# Crystals of space group P6_3/mmc that contain rhenium: density, formation energy and mean nearest-neighbour distance

For 6 crystals of space group P6_3/mmc that contain rhenium, the table gives density, formation energy and mean nearest-neighbour distance as calculated with MACE-MPA-0 in MACE. The mean atomic mass needs no calculation beyond the formula.

| crystal | mean atomic mass (u) | density (g/cm³) | formation energy (eV/atom) | mean nearest-neighbour distance (Å) |
|---|---|---|---|---|
| ReB2 | 69 | 12.43 | -0.441 | 1.969 |
| HfRe2 | 184 | 17.61 | -0.403 | 2.745 |
| MgReN2 | 60 | 10.15 | -0.355 | 2.142 |
| BeReN2 | 56 | 11.11 | -0.133 | 2.006 |
| Re3Mo | 164 | 17.60 | 0.115 | 2.771 |
| Re2Si | 134 | 15.94 | 0.130 | 2.523 |

At 17.61 g/cm³, the density of HfRe2 is the highest in the table. At 10.15 g/cm³, that of MgReN2 is the lowest. As a rule, where the density is higher, the mean atomic mass is higher too. Against this tendency, BeReN2 has a higher density than MgReN2 (11.11 g/cm³ against 10.15 g/cm³) and yet a lower mean atomic mass (56 u against 60 u). Although its atoms are heavier, MgReN2 is less dense than BeReN2, because they take up more room: 9.76 Å³ per atom against 8.34 Å³. Density is mean atomic mass over volume per atom, so the larger volume outweighs the extra mass.